We computed ionisation energy, band gap and electron affinity with PBEsol in CP2K for 13 films that contain oxygen, and the table gives the results. The crystal structures had been relaxed beforehand, using PBE.

```json
[
  {"crystal": "SiO2(010)", "crystal structure": "Cc", "film": "4.4 Å", "ionisation energy (eV)": 8.5, "band gap (eV)": 5.985, "electron affinity (eV)": 2.52},
  {"crystal": "Al2O3(100)", "crystal structure": "C2/m", "film": "5.8 Å", "ionisation energy (eV)": 7.0, "band gap (eV)": 4.064, "electron affinity (eV)": 2.94},
  {"crystal": "Zr3HfO8(010)", "crystal structure": "Immm", "film": "6.9 Å", "ionisation energy (eV)": 7.4, "band gap (eV)": 3.757, "electron affinity (eV)": 3.65},
  {"crystal": "ScAlO3(001)", "crystal structure": "C2/m", "film": "17.3 Å", "ionisation energy (eV)": 6.5, "band gap (eV)": 3.339, "electron affinity (eV)": 3.14},
  {"crystal": "Mg5ZnO6(100)", "crystal structure": "C2/m", "film": "12.8 Å", "ionisation energy (eV)": 5.2, "band gap (eV)": 3.009, "electron affinity (eV)": 2.21},
  {"crystal": "La2LuYO6(11-20)", "crystal structure": "P3m1", "film": "7.6 Å", "ionisation energy (eV)": 4.2, "band gap (eV)": 2.858, "electron affinity (eV)": 1.31},
  {"crystal": "LaLuO3(11-20)", "crystal structure": "P3m1", "film": "7.5 Å", "ionisation energy (eV)": 4.1, "band gap (eV)": 2.794, "electron affinity (eV)": 1.28},
  {"crystal": "TiO2(001)", "crystal structure": "C2/m", "film": "6.3 Å", "ionisation energy (eV)": 7.1, "band gap (eV)": 2.464, "electron affinity (eV)": 4.63},
  {"crystal": "MgTi2O5(001)", "crystal structure": "Cmcm", "film": "10.1 Å", "ionisation energy (eV)": 6.3, "band gap (eV)": 2.140, "electron affinity (eV)": 4.14},
  {"crystal": "SnSiO4(010)", "crystal structure": "Cmmm", "film": "6.5 Å", "ionisation energy (eV)": 7.5, "band gap (eV)": 1.555, "electron affinity (eV)": 5.95},
  {"crystal": "AlAgO2(11-20)", "crystal structure": "R-3m", "film": "7.3 Å", "ionisation energy (eV)": 5.4, "band gap (eV)": 1.305, "electron affinity (eV)": 4.08},
  {"crystal": "In2O3(10-11)", "crystal structure": "R-3c", "film": "4.6 Å", "ionisation energy (eV)": 6.0, "band gap (eV)": 0.990, "electron affinity (eV)": 5.00},
  {"crystal": "AgIO4(110)", "crystal structure": "I-42m", "film": "14.7 Å", "ionisation energy (eV)": 6.8, "band gap (eV)": 0.352, "electron affinity (eV)": 6.41}
]
```

If you compare crystals two at a time, the one with the larger electron affinity mostly has the smaller band gap. Look at Al2O3(100) and LaLuO3(11-20) to see that the rule is not strict: Al2O3(100) has a larger electron affinity (2.94 eV against 1.28 eV), but a larger band gap (4.064 eV against 2.794 eV). A further counterexample: Zr3HfO8(010) has a larger electron affinity than La2LuYO6(11-20), 3.65 eV compared with 1.31 eV, and still its band gap (3.757 eV) is larger than that of La2LuYO6(11-20) (2.858 eV). Of all entries, AgIO4(110) has the largest electron affinity, at 6.41 eV, and LaLuO3(11-20) the smallest, at 1.28 eV.